# Crystals of space group Imm2 compared by volume per atom, bulk modulus and Young's modulus

The table below lists the volume per atom, bulk modulus and Young's modulus of 11 crystals of space group Imm2, all calculated with MACE-MPA-0 in MACE.

| crystal | volume per atom (Å³) | bulk modulus (GPa) | Young's modulus (GPa) |
|---|---|---|---|
| Si2GeSnO8 | 9.59 | 230 | 324.6 |
| LuYAl2O6 | 10.25 | 179 | 215.4 |
| Cr3MoN2 | 10.29 | 200 | 215.6 |
| V2SiSnO8 | 10.31 | 225 | 264.3 |
| Si2Ge2PbC | 21.69 | 42 | 44.0 |
| Al4GaIn2P7 | 22.31 | 86 | 105.2 |
| AlGaInAs3 | 25.47 | 62 | 70.0 |
| Mg5TeSeS3 | 26.18 | 48 | 45.3 |
| Mg7Se6S | 26.57 | 50 | 49.7 |
| Na2La2Sb2O | 27.49 | 48 | 64.0 |
| GaIn2Sb3 | 33.86 | 44 | 52.7 |

The volume per atom ranges from 9.59 Å³ for Si2GeSnO8 up to 33.86 Å³ for GaIn2Sb3. The volume per atom and the bulk modulus tend to move in opposite directions: a larger volume per atom mostly goes with a lower bulk modulus. One case running against this is Mg7Se6S, whose volume per atom (26.57 Å³) exceeds that of Si2Ge2PbC (21.69 Å³) while its bulk modulus (50 GPa) is higher than that of Si2Ge2PbC (42 GPa). The mean volume per atom is 27.21 Å³ among the 3 crystals that contain indium and 17.80 Å³ among those that do not.